### Data set on crystals of space group Cc that contain oxygen: Debye temperature, formation energy and bulk modulus

For 15 crystals of space group Cc that contain oxygen, the Debye temperature, formation energy and bulk modulus were computed with MACE-MPA-0 using MACE, and the results are collected in the following table.

| crystal | elastic Debye temperature (K) | formation energy (eV/atom) | bulk modulus (GPa) |
|---|---|---|---|
| Sc4Ga2Ge3O15 | 531.0 | -2.645 | 135.90 |
| TaSbO5 | 469.7 | -2.228 | 124.55 |
| HfSiN2O | 415.1 | -1.894 | 122.31 |
| ZrSiN2O | 448.4 | -1.775 | 121.05 |
| ScBSO2 | 540.6 | -2.435 | 116.25 |
| Mg2SiGeO6 | 634.8 | -2.629 | 101.01 |
| Mg2HfSiO6 | 461.7 | -3.064 | 100.45 |
| Al2Ga2CO4 | 506.3 | -1.924 | 95.58 |
| ScBS2O | 510.6 | -1.753 | 92.59 |
| TiSiN2O | 468.5 | -1.741 | 77.62 |
| AlP3O9 | 661.2 | -2.522 | 69.51 |
| Ge2PNO | 357.9 | -0.431 | 50.41 |
| HfGeN2O | 258.7 | -1.310 | 44.23 |
| GeCO4 | 384.2 | -1.340 | 43.82 |
| Na4PbO3 | 224.3 | -1.377 | 26.36 |

An inverse relation between formation energy and bulk modulus is observed: a higher formation energy mostly goes with a lower bulk modulus. A counterexample is TaSbO5, whose formation energy (-2.228 eV/atom) is higher than that of Mg2HfSiO6 (-3.064 eV/atom) but whose bulk modulus (124.55 GPa) is higher than the value for Mg2HfSiO6 (100.45 GPa).